The table below lists the formation energy, density and volume per atom of 11 crystals that contain oxygen, as calculated with PBE in CP2K 2026.2.

\begin{tabular}{lrrrr}
\hline
crystal & structure & formation energy (eV/atom) & density (g/cm³) & volume per atom (Å³) \\
\hline
BaSrNiWO6 & F-43m & -2.3577 & 7.146 & 13.09 \\
La2AlRuO6 & R-3 & -2.6234 & 6.945 & 12.00 \\
KScHf2O6 & Amm2 & -3.1704 & 6.484 & 13.75 \\
SrLi2Ta2O7 & I4/mmm & -2.8799 & 6.587 & 12.09 \\
WSn3O8 & P2 & -1.6004 & 6.870 & 13.45 \\
Zr3HfO8 & Amm2 & -3.4455 & 7.037 & 11.41 \\
ScAlIn2O6 & R3 & -2.3268 & 5.601 & 11.79 \\
BaSn2PbO6 & P4/mmm & -1.6246 & 7.657 & 14.70 \\
Al2GaInO6 & Cm & -2.2734 & 4.933 & 11.26 \\
KZr2BiO6 & Pmm2 & -2.5996 & 5.891 & 14.84 \\
BaSrCuTeO2 & P4/mmm & -1.7002 & 5.689 & 21.80 \\
\hline
\end{tabular}

In these data the density shows no consistent dependence on the volume per atom. The density follows directly from two quantities: the mean atomic mass and the volume per atom. Their quotient, in u per Å³, becomes a density in g/cm³ when multiplied by 1.6605. A mean density of 5.826 g/cm³ is found for the 3 entries that contain aluminium, against 6.670 g/cm³ for the rest of the table. Such calculations leave open whether every crystal listed can be made. Some exist only on paper.